We calculated the minimum direct gaps of 7 crystals that contain magnesium with PBEsol+U, using Quantum ESPRESSO 7.5. The results are summarized in the table. The crystal structures had been relaxed with PBE before these calculations. The mean atomic mass is not a result of the calculations. It follows directly from the formula.

| crystal | structure | minimum direct gap (eV) | mean atomic mass (u) |
|---|---|---|---|
| MgZnSe2 | P3m1 | 1.5 | 61.9 |
| Mg2HfTiO6 | Fm-3m | 1.1 | 37.1 |
| Mg3ZnO4 | Pm-3m | 3.1 | 25.3 |
| Mg2Zn3O5 | R3m | 1.7 | 32.5 |
| MgZnO2 | P3m1 | 1.8 | 30.4 |
| Mg2Zn2CdO5 | R3m | 0.8 | 37.2 |
| MgZnTe2 | P3m1 | 1.3 | 86.2 |

Among these crystals, Mg3ZnO4 has the largest minimum direct gap (3.1 eV) and Mg2Zn2CdO5 the smallest (0.8 eV). As a rule, the minimum direct gap is smaller where the mean atomic mass is higher, though the trend is not strict. Compare MgZnSe2 with Mg2HfTiO6: the mean atomic mass is 61.9 u for MgZnSe2 and 37.1 u for Mg2HfTiO6, so MgZnSe2 has the higher mean atomic mass. Its minimum direct gap, however, is larger, 1.5 eV against 1.1 eV.